Calculated density, maximum zone-centre phonon frequency without LO shift, volume per atom and Fermi velocity for crystals of two elements

Here are 17 crystals of two elements. For each I give the density, maximum zone-centre phonon frequency without LO shift, volume per atom and Fermi velocity as I calculated them at the PBE level with the unnamed plane-wave code.

```
crystal  structure  density (g/cm³)  max. phonon at Γ, no LO shift (cm⁻¹)  volume per atom (Å³)  mean Fermi velocity (×10⁵ m/s)
LuHg     CsCl type             12.8                                  80.0                24.398                            5.19
LuHf       WC type             11.7                                 112.3                25.103                            2.83
TaRu     CsCl type             14.7                                 135.7                15.980                            3.02
ZrTa2         Fmmm             12.8                                 140.1                19.635                            4.04
ZnIn          Pmma              6.9                                 156.9                21.805                           11.84
TaW2          Fmmm             18.2                                 188.1                16.703                            7.47
CoPt        P4/mmm             15.6                                 207.4                13.527                            3.80
ZnCu          Pmma              8.2                                 220.9                13.034                           11.68
AlAg          Pmmn              6.6                                 277.8                16.839                            9.45
AlCu       WC type              5.5                                 299.6                13.722                            8.54
NiP      NiAs type              5.9                                 315.7                12.586                            5.55
Cr2Tl       I4/mmm             11.1                                 322.1                15.324                            2.90
AlRh       WC type              7.5                                 352.0                14.342                            4.99
AlCo          R-3m              5.8                                 361.6                12.380                            3.38
CuO       wurtzite              5.7                                 478.4                11.548                            2.24
MoC        WC type              8.6                                 589.0                10.399                            5.51
TaN       wurtzite             12.3                                 634.9                13.130                            3.10
```

ZnIn comes out on top in Fermi velocity at 11.84 ×10⁵ m/s, while CuO sits at the bottom with 2.24 ×10⁵ m/s. As far as I can tell, knowing the density of a crystal in this set tells you little about its Fermi velocity. With PBE, calculated volumes usually come out slightly too large, so the densities are slightly too low.